Band gaps for a set of crystals of space group Imm2 that contain oxygen

For 6 crystals of space group Imm2 that contain oxygen I calculated the band gaps with TPSS, running the calculations in VASP 6.6.1. The table lists the results. The geometries were relaxed with PBEsol in a separate step before I ran these calculations. Unlike the other columns, the mean atomic mass needs no calculation beyond the formula.

\begin{tabular}{lrr}
\hline
crystal & mean atomic mass (u) & band gap (eV) \\
\hline
Sr6GeSnO2 & 74.91 & 0.00 \\
HfWGeSnO8 & 56.81 & 0.00 \\
Sr6SiGeO2 & 65.84 & 0.17 \\
SiGeSn2O8 & 38.84 & 1.87 \\
LaYAl2O6 & 37.78 & 4.30 \\
Mg2SiH2O5 & 15.87 & 4.74 \\
\hline
\end{tabular}

Averaged over the 3 crystals that contain tin, the band gap is 0.62 eV. For the rest it is 3.07 eV. The mean atomic mass and the band gap tend to run against each other: where the mean atomic mass is higher, the band gap is mostly smaller. Compare Sr6SiGeO2 with HfWGeSnO8. With 65.84 u against 56.81 u, Sr6SiGeO2 has a higher mean atomic mass, yet its band gap of 0.17 eV is larger than the 0.00 eV of HfWGeSnO8.